**Crystals that contain hafnium and their calculated density of states near the Fermi level, density, formation energy and mean nearest-neighbour distance**

This entry collects the density of states near the Fermi level, density, formation energy and mean nearest-neighbour distance of 9 crystals that contain hafnium. The values are results of r2SCAN calculations performed with VASP 6.6.1.

| crystal | structure | DOS within 0.2 eV of the Fermi level (states/eV per atom) | density (g/cm³) | formation energy (eV/atom) | mean nearest-neighbour distance (Å) |
|---|---|---|---|---|---|
| Hf2ZnC | P6_3/mmc | 0.477 | 11.1 | -0.658 | 2.435 |
| HfTaSiGe | P2_1/m | 0.398 | 11.5 | -0.494 | 2.568 |
| HfNiRuSi2 | Cccm | 0.393 | 9.1 | -0.764 | 2.400 |
| Hf2TiCN2 | P3m1 | 0.288 | 11.0 | -1.728 | 2.204 |
| ZrHfTiS6 | P3m1 | 0.280 | 5.1 | -1.341 | 2.507 |
| HfGe | rock salt | 0.220 | 10.5 | -0.676 | 2.707 |
| Hf2SiC | Pmmn | 0.217 | 10.5 | -0.745 | 2.342 |
| HfNbN2 | C2/m | 0.206 | 11.1 | -1.657 | 2.190 |
| HfW2MoSi5 | Cm | 0.048 | 9.9 | -0.214 | 2.589 |

At the upper end of the range in formation energy stands HfW2MoSi5, with -0.214 eV/atom. At the lower end stands Hf2TiCN2, with -1.728 eV/atom. The mean nearest-neighbour distance generally increases with the formation energy. Where the formation energy is higher, the mean nearest-neighbour distance is for the most part larger too. The tendency does not hold for HfTaSiGe and HfGe. With a formation energy of -0.494 eV/atom, HfTaSiGe lies above HfGe at -0.676 eV/atom, yet the mean nearest-neighbour distance of HfTaSiGe is smaller, with 2.568 Å against 2.707 Å.